Maximum atomic spin moment, change in volume per atom and maximum gap near the Fermi level of point defects in crystals that contain nitrogen

Each row is one of 14 point defects in crystals that contain nitrogen, with its calculated maximum atomic spin moment, change in volume per atom and maximum gap near the Fermi level. The method was r2SCAN, and the program was VASP.

```
crystal     crystal structure                      defect  max. spin moment of an atom (μB)  change in volume (%)  max. gap near the Fermi level (eV)
Si3Ge3N8                   R3   C-doped, cell of 28 atoms                              0.38                   1.3                                 1.6
GaBN2                    P3m1  Sn-doped, cell of 48 atoms                              0.22                   1.9                                 1.8
Si2SnN4                    Pm  Sb-doped, cell of 28 atoms                              0.33                   1.7                                 0.6
Si3Sn3N8                   Pm   B-doped, cell of 28 atoms                              0.25                  -2.6                                 1.7
Hf3Si3N8                   C2  In-doped, cell of 28 atoms                              0.18                   4.5                                 2.4
Ti2N2O                     Cc                       25% C                              0.32                   2.7                                 0.5
Ge3Sn3N8                   C2  Al-doped, cell of 28 atoms                              0.21                   0.3                                 0.9
Li3BN2               P4_2/mnm  Ge-doped, cell of 24 atoms                              0.24                   7.4                                 0.4
Si3N4                   I-43d  Al-doped, cell of 28 atoms                              0.07                   1.5                                 4.6
Hf2CN4                  P-3m1  Bi-doped, cell of 28 atoms                              0.12                   2.7                                 2.3
ScIn5N6                    R3   C-doped, cell of 24 atoms                              0.36                   0.9                                 0.4
AlN               zinc blende  Cd-doped, cell of 54 atoms                              0.13                   1.8                                 3.3
Ba2H3NO6                P-62m   K-doped, cell of 24 atoms                              0.13                  -0.8                                 3.2
SiGe2Sn3N8                 Pm                     16.7% V                              0.95                  -1.9                                 1.1
```

Sort the rows by maximum atomic spin moment, and the maximum gap near the Fermi level mostly falls. One exception is C-doped Si3Ge3N8. Its maximum atomic spin moment is larger than that of Ge-doped Li3BN2, 0.38 μB against 0.24 μB. Yet its maximum gap near the Fermi level is larger, 1.6 eV against 0.4 eV. The maximum atomic spin moment of SiGe2Sn3N8 with 16.7% V is the largest here, at 0.95 μB. That of Al-doped Si3N4 is the smallest, at 0.07 μB. The mean maximum atomic spin moment is 0.51 μB for the 3 crystals that contain germanium, and 0.21 μB for the rest.